Point defects in crystals that contain sulfur and their maximum gap near the Fermi level and maximum atomic spin moment

The following table gives the maximum gap near the Fermi level and maximum atomic spin moment of 7 point defects in crystals that contain sulfur, as calculated with vdW-DF-cx in SIESTA 5.4.2. The crystal structures had been relaxed beforehand with PBE+D3(BJ).

| crystal | crystal structure | defect | max. gap near the Fermi level (eV) | max. spin moment of an atom (μB) |
|---|---|---|---|---|
| WMo2S6 | Cm | Mo vacancy (site 1 of 2), cell of 26 atoms | 0.63 | 0.0 |
| MoS2 | P6_3/mmc | Mo interstitial, cell of 25 atoms | 0.21 | 0.0 |
| SiS2 | P2_1/c | B-doped, cell of 36 atoms | 2.57 | 0.3 |
| SnS2 | CdI2 type | Sn vacancy, cell of 26 atoms | 0.25 | 0.4 |
| La4Te3S3 | R3m | Sb-doped, cell of 30 atoms | 0.30 | 0.6 |
| NbS2Cl2 | C2/m | Cl vacancy, cell of 29 atoms | 0.59 | 0.6 |
| Al4Se3S | P3m1 | Fe-doped, cell of 32 atoms | 0.29 | 2.9 |

No clear relation between the maximum atomic spin moment and the maximum gap near the Fermi level was evident in this table. Of the crystals in the table, B-doped SiS2 had the largest maximum gap near the Fermi level, at 2.57 eV, and the Mo interstitial in MoS2 the smallest, at 0.21 eV.